# Results for crystals of space group Pmm2 that contain oxygen: minimum direct gaps

For 8 crystals of space group Pmm2 that contain oxygen, the table lists minimum direct gaps. These are calculated values, obtained with rev-vdW-DF2 in Quantum ESPRESSO 7.5. Unlike the other values, the mean atomic mass does not depend on the calculations, only on the formula.

```
crystal	minimum direct gap (eV)	mean atomic mass (u)
SnPb3O4	2.15	100.54
TaInPb2O6	2.71	80.62
Ba2TaBiO6	2.33	76.06
NbInPb2O6	2.48	71.81
VInPb2O6	1.35	67.62
GeSnO2	0.77	55.83
ZnSnO2	1.28	54.02
Mg2CdSnO4	1.37	42.97
```

The minimum direct gap ranges from 0.77 eV for GeSnO2 up to 2.71 eV for TaInPb2O6. There is a general tendency for the minimum direct gap to be larger where the mean atomic mass is higher. SnPb3O4 has a higher mean atomic mass than NbInPb2O6 (100.54 u against 71.81 u), but its minimum direct gap, 2.15 eV, is smaller than that of NbInPb2O6, 2.48 eV.